Calculated density and volume per atom for crystals that contain carbon

Calculations with PBE in VASP 6.6.1 were carried out for 15 crystals that contain carbon, and the resulting density and volume per atom are tabulated below. Unlike the other values, the mean atomic mass is obtained from the formula alone.

| crystal | structure | density (g/cm³) | mean atomic mass (u) | volume per atom (Å³) |
|---|---|---|---|---|
| SiCO4 | P-3m1 | 2.06 | 17.35 | 14.0 |
| Sc2C | R-3m | 3.17 | 33.97 | 17.8 |
| Si6GeSn2C7 | P3m1 | 4.50 | 35.16 | 13.0 |
| Si4GeSnC4 | R3m | 4.38 | 35.17 | 13.3 |
| VGaC2 | P3m1 | 4.87 | 36.17 | 12.3 |
| V4P2C | P-62m | 5.56 | 39.68 | 11.8 |
| MoGeCS | P-6m2 | 6.70 | 53.16 | 13.2 |
| Zr3NbGe2C2 | Cmm2 | 5.46 | 66.98 | 20.4 |
| YZnTlC2 | P-4m2 | 6.55 | 76.54 | 19.4 |
| Ru2TeC | Pmn2_1 | 9.07 | 85.44 | 15.6 |
| Cs4PdPtC4 | P-3m1 | 4.84 | 88.12 | 30.3 |
| SiSn8C | Imm2 | 5.43 | 98.98 | 30.3 |
| Hf8C5 | R-3m | 12.41 | 114.46 | 15.3 |
| Gd3SbC | Pm-3m | 8.39 | 121.10 | 24.0 |
| GePb2C | P6_3mc | 7.98 | 124.76 | 26.0 |

The mean atomic mass mostly increases along with the volume per atom. An exception is SiCO4: its volume per atom is larger than that of V4P2C (14.0 Å³ against 11.8 Å³), yet its mean atomic mass is lower (17.35 u against 39.68 u).